Screening of crystals of space group P3m1 that contain sulfur by lattice parameter a, formation energy and density

This table brings together the lattice parameter a, formation energy and density of 15 crystals of space group P3m1 that contain sulfur. The numbers come from calculations with RPBE in SIESTA. The column with the mean atomic mass needs no calculation, since it follows from the chemical formula.

| crystal | mean atomic mass (u) | a (Å) | formation energy (eV/atom) | density (g/cm³) |
|---|---|---|---|---|
| ZnCd2Te2S | 96.2 | 4.4776 | -0.44 | 5.0 |
| CdHgSeS | 106.0 | 4.4019 | -0.46 | 5.9 |
| ZnCd3Hg2Se5S | 102.6 | 4.3917 | -0.53 | 5.7 |
| ZnCd3Sn2Se5S | 88.9 | 4.3624 | -0.50 | 4.6 |
| Cd3HgSe2S2 | 95.0 | 4.3541 | -0.61 | 5.5 |
| Cd3SnSe2S2 | 84.8 | 4.3393 | -0.57 | 4.6 |
| Mg2ZnCd3Se5S | 73.2 | 4.3248 | -0.84 | 4.2 |
| MgCd3Se2S2 | 72.9 | 4.3092 | -0.84 | 4.3 |
| MgCdSeS | 61.9 | 4.2913 | -0.98 | 3.7 |
| ZnCd3Se2S2 | 78.1 | 4.2526 | -0.68 | 4.8 |
| BeCd3Se2S2 | 71.0 | 4.1201 | -0.61 | 4.7 |
| ZnBe2Cd3Se5S | 70.6 | 4.0749 | -0.55 | 4.7 |
| BeCdSeS | 58.1 | 3.8921 | -0.49 | 4.4 |
| Zn3Be3Se5S | 54.2 | 3.8366 | -0.68 | 4.4 |
| HgSiCS | 68.2 | 3.4040 | 0.26 | 6.8 |

Crystals with a larger lattice parameter a mostly have a higher mean atomic mass as well, though the trend is not strict. An exception to this trend shows up with MgCd3Se2S2 and ZnCd3Se2S2. Although MgCd3Se2S2 has the larger lattice parameter a of the two (4.3092 Å against 4.2526 Å), its mean atomic mass is lower, at 72.9 u against 78.1 u. The same happens with MgCdSeS and BeCd3Se2S2. Although MgCdSeS has the larger lattice parameter a of the two (4.2913 Å versus 4.1201 Å), its mean atomic mass is lower, with 61.9 u for MgCdSeS against 71.0 u for BeCd3Se2S2. The lattice parameter a hardly separates Cd3HgSe2S2 from Mg2ZnCd3Se5S (4.3541 Å against 4.3248 Å), while the mean atomic mass does, at 95.0 u and 73.2 u. At the top of the range, the lattice parameter a of ZnCd2Te2S is largest, at 4.4776 Å. At the bottom sits HgSiCS, with 3.4040 Å. For the 4 entries that contain beryllium, the mean lattice parameter a comes to 3.9809 Å, while the remaining crystals average 4.2644 Å. Keep in mind that RPBE usually overestimates volumes slightly, and the densities are then slightly too low.